Calculations with r2SCAN in GPAW gave the Debye temperature, longitudinal speed of sound and maximum zone-centre phonon frequency without LO shift of 10 crystals that contain germanium, which are listed in the table.

| crystal | structure | elastic Debye temperature (K) | longitudinal speed of sound (km/s) | max. phonon at Γ, no LO shift (cm⁻¹) |
|---|---|---|---|---|
| GeSn | NiAs type | 206.03 | 3.63 | 138 |
| GeSn | zinc blende | 277.15 | 4.34 | 237 |
| Mg2Ge | antifluorite | 468.34 | 6.26 | 260 |
| CdGeAs2 | I-42d | 269.30 | 4.33 | 265 |
| NaAlGe | half-Heusler | 402.78 | 5.57 | 276 |
| SiGe7 | P-43m | 394.03 | 5.52 | 388 |
| Si3Ge5 | P-43m | 444.19 | 6.17 | 411 |
| SiGe | zinc blende | 475.23 | 6.58 | 420 |
| SrScGeH | P-6m2 | 331.86 | 4.85 | 693 |
| SrAlGeH | P3m1 | 400.56 | 5.28 | 1297 |

Where the Debye temperature was higher, the longitudinal speed of sound was usually higher too. SrAlGeH (Debye temperature 400.56 K, longitudinal speed of sound 5.28 km/s) and SiGe7 (Debye temperature 394.03 K, longitudinal speed of sound 5.52 km/s) did not fit: the crystal with the higher Debye temperature had the lower longitudinal speed of sound. For the 3 entries that contain silicon, the mean Debye temperature came to 437.82 K. For the others it came to 336.57 K. SiGe had the highest Debye temperature, at 475.23 K, and GeSn (NiAs type) the lowest, at 206.03 K.